The table lists the density and elastic constant C44 of 6 crystals that contain gold, calculated with LDA in VASP 6.6.1.

| crystal | structure | density (g/cm³) | C44 (GPa) |
|---|---|---|---|
| LiAuSn2 | P-3m1 | 8.692 | 29.27 |
| AlGaAu2O4 | R-3m | 10.253 | 33.02 |
| ZnAu | CsCl type | 14.598 | 60.50 |
| AlCuAu | half-Heusler | 9.987 | 2.12 |
| AgAu2Sn | P-6m2 | 12.524 | 37.07 |
| Ni2AuSn | Heusler | 12.956 | 76.71 |

The table shows a broad positive relation between density and elastic constant C44: a higher density usually accompanies a higher elastic constant C44. Counter to this, ZnAu combines a higher density than Ni2AuSn (14.598 g/cm³ against 12.956 g/cm³) with a lower elastic constant C44 (60.50 GPa against 76.71 GPa). Of the crystals listed, ZnAu has the highest density (14.598 g/cm³) and LiAuSn2 the lowest (8.692 g/cm³).